### A table of maximum atomic spin moment and maximum gap near the Fermi level for point defects in crystals that contain sulfur

The table below lists the maximum atomic spin moment and maximum gap near the Fermi level of 10 point defects in crystals that contain sulfur, all calculated with HSE06 in VASP 6.6.1. All calculations start from crystal structures relaxed with PBE+D3(BJ).

<table>
<tr><th>crystal</th><th>crystal structure</th><th>defect</th><th>max. spin moment of an atom (μB)</th><th>max. gap near the Fermi level (eV)</th></tr>
<tr><td>Mo2SeS3</td><td>Pmm2</td><td>Cl-doped, cell of 24 atoms</td><td>0.31</td><td>0.5</td></tr>
<tr><td>Mo2TeSe2S</td><td>P3m1</td><td>I-doped, cell of 24 atoms</td><td>0.31</td><td>0.6</td></tr>
<tr><td>W2Se3S</td><td>P3m1</td><td>Br-doped, cell of 24 atoms</td><td>0.30</td><td>0.7</td></tr>
<tr><td>MoS2</td><td>P6_3/mmc</td><td>Bi-doped, cell of 24 atoms</td><td>0.21</td><td>0.7</td></tr>
<tr><td>TiSnS4</td><td>P-3m1</td><td>S vacancy (next to 3 Ti), −1.2% biaxial strain in the (0001) plane, cell of 23 atoms</td><td>0.63</td><td>0.4</td></tr>
<tr><td>WMoSe3S</td><td>P3m1</td><td>Cl-doped, cell of 24 atoms</td><td>0.25</td><td>0.7</td></tr>
<tr><td>WMoS4</td><td>P-6m2</td><td>Re-doped, −1% biaxial strain in the (0001) plane, cell of 24 atoms</td><td>0.36</td><td>0.7</td></tr>
<tr><td>MoSeS</td><td>P-6m2</td><td>Cl-doped, cell of 24 atoms</td><td>0.21</td><td>0.7</td></tr>
<tr><td>HfS2</td><td>CdI2 type</td><td>Lu-doped, +3% biaxial strain in the (0001) plane, cell of 27 atoms</td><td>0.05</td><td>1.4</td></tr>
<tr><td>TiSnSeS3</td><td>P3m1</td><td>Sn-on-Se antisite, cell of 24 atoms</td><td>0.64</td><td>0.4</td></tr>
</table>

On the whole, crystals with a larger maximum gap near the Fermi level have a smaller maximum atomic spin moment, though not every pair follows this. Not every crystal fits, though. Re-doped WMoS4 has a larger maximum gap near the Fermi level than Cl-doped Mo2SeS3 (0.7 eV against 0.5 eV), yet a larger maximum atomic spin moment (0.36 μB against 0.31 μB). The maximum atomic spin moment ranges from 0.05 μB for Lu-doped HfS2 up to 0.64 μB for the Sn-on-Se antisite in TiSnSeS3.